## Calculated shear modulus, elastic constant C44 and longitudinal speed of sound of crystals of three elements

This section treats 17 crystals of three elements. The table gives their shear modulus, elastic constant C44 and longitudinal speed of sound, each computed with MACE-MPA-0 in MACE 0.3.16.

| crystal | structure | shear modulus (GPa) | C44 (GPa) | longitudinal speed of sound (km/s) |
|---|---|---|---|---|
| NbGe2Sn | P-4m2 | 4 | 4.68 | 3.4 |
| Ge2Sn5C3 | R3m | 12 | 5.77 | 3.6 |
| Ga3In5Pd4 | P-43m | 17 | 18.54 | 3.4 |
| NaLi2Pb | Heusler | 20 | 25.10 | 3.5 |
| Ga2In3Sb5 | R3m | 20 | 17.27 | 3.6 |
| Sn3SeS2 | P-3m1 | 20 | 33.18 | 3.9 |
| HfSiC2 | P6_3mc | 26 | 10.61 | 5.2 |
| CoRuSn4 | P4/mmm | 30 | 29.27 | 4.0 |
| SrZrO2 | R3m | 32 | 31.80 | 5.4 |
| Zn3CdO4 | P-43m | 33 | 51.20 | 5.3 |
| Si8Ge7C | F-43m | 36 | 47.36 | 5.5 |
| Y4P2O3 | P-6m2 | 36 | 25.72 | 5.8 |
| TaNbN2 | P3m1 | 43 | 42.03 | 5.4 |
| Ti3SnC | Pm-3m | 70 | 66.52 | 6.1 |
| CoNi2Cu | P3m1 | 75 | 56.94 | 5.6 |
| LiTaRu2 | Heusler | 81 | 71.00 | 5.0 |
| AlNiRu | P3m1 | 87 | 83.45 | 6.3 |

- On the whole, the shear modulus grows with the longitudinal speed of sound, although the trend admits exceptions.
- Compare Si8Ge7C with LiTaRu2. The longitudinal speed of sound of Si8Ge7C is higher (5.5 km/s against 5.0 km/s), while its shear modulus is lower (36 GPa against 81 GPa).
- The longitudinal speed of sound hardly separates Si8Ge7C from CoNi2Cu (5.5 km/s against 5.6 km/s), but the shear modulus does: 36 GPa for Si8Ge7C, 75 GPa for CoNi2Cu.